### Crystals of two elements: Fermi velocity, volume per atom and density

The table collects rSCAN results from VASP for the Fermi velocity, volume per atom and density of 8 crystals of two elements. The mean atomic mass is fixed by the formula and needs no calculation.

| crystal | mean Fermi velocity (×10⁵ m/s) | volume per atom (Å³) | density (g/cm³) | mean atomic mass (u) |
|---|---|---|---|---|
| AuSn (P4/mmm) | 12.435 | 21.7 | 12.07 | 157.84 |
| Ag3Pt (P2/m) | 8.838 | 16.7 | 12.86 | 129.67 |
| Ba2N (R-3m) | 3.059 | 35.5 | 4.50 | 96.22 |
| GeSn (rock salt) | 13.376 | 23.7 | 6.71 | 95.67 |
| NdO (rock salt) | 3.155 | 15.7 | 8.47 | 80.12 |
| LaO (rock salt) | 7.122 | 17.0 | 7.58 | 77.45 |
| TiRu (CsCl type) | 6.960 | 14.4 | 8.58 | 74.47 |
| Ru2N (R-3m) | 4.373 | 11.0 | 10.87 | 72.05 |

Ba2N has the largest volume per atom in the table (35.5 Å³), and Ru2N has the smallest volume per atom (11.0 Å³). Crystals with a higher mean atomic mass tend to have a larger volume per atom as well, although the trend is not strict. AuSn departs from this trend: its mean atomic mass is higher than that of Ba2N (157.84 u against 96.22 u), yet its volume per atom is smaller (21.7 Å³ against 35.5 Å³). The volume per atom separates Ba2N (35.5 Å³) clearly from GeSn (23.7 Å³), even though their values of mean atomic mass are nearly equal at 96.22 u and 95.67 u.